Using MACE-MPA-0 in MACE 0.3.16, we calculated the longitudinal speed of sound, shear modulus, transverse speed of sound and formation energy of 9 crystals that contain rhodium, and the results are listed below.

\begin{tabular}{lrrrrr}
\hline
crystal & structure & longitudinal speed of sound (km/s) & shear modulus (GPa) & transverse speed of sound (km/s) & formation energy (eV/atom) \\
\hline
ScRhSe & half-Heusler & 5.0 & 32.5 & 2.221 & -0.9904 \\
TiAlCuRh & P4mm & 5.5 & 45.1 & 2.513 & -0.5635 \\
Al4CuRh & P4/mmm & 6.3 & 53.3 & 3.416 & -0.3891 \\
MnRh & CsCl type & 5.6 & 77.6 & 2.896 & -0.2313 \\
RhPb & P6/mmm & 3.7 & 40.1 & 1.832 & -0.0628 \\
Co7Rh & Amm2 & 6.0 & 94.6 & 3.180 & 0.0203 \\
Co6NiRh & Pmm2 & 6.0 & 94.1 & 3.173 & 0.0210 \\
Co3Rh & Pmm2 & 5.9 & 97.5 & 3.163 & 0.0321 \\
Co2NiRh & R-3m & 6.0 & 106.8 & 3.339 & 0.0832 \\
\hline
\end{tabular}

- For transverse speed of sound, the extremes are Al4CuRh (3.416 km/s), with the highest value, and RhPb (1.832 km/s), with the lowest value.
- On the whole, transverse speed of sound and longitudinal speed of sound go together here: where the transverse speed of sound is higher, the longitudinal speed of sound is usually higher too.
- Splitting the table, the 4 entries that contain cobalt come out at a mean transverse speed of sound of 3.214 km/s, compared with 2.576 km/s for the remainder.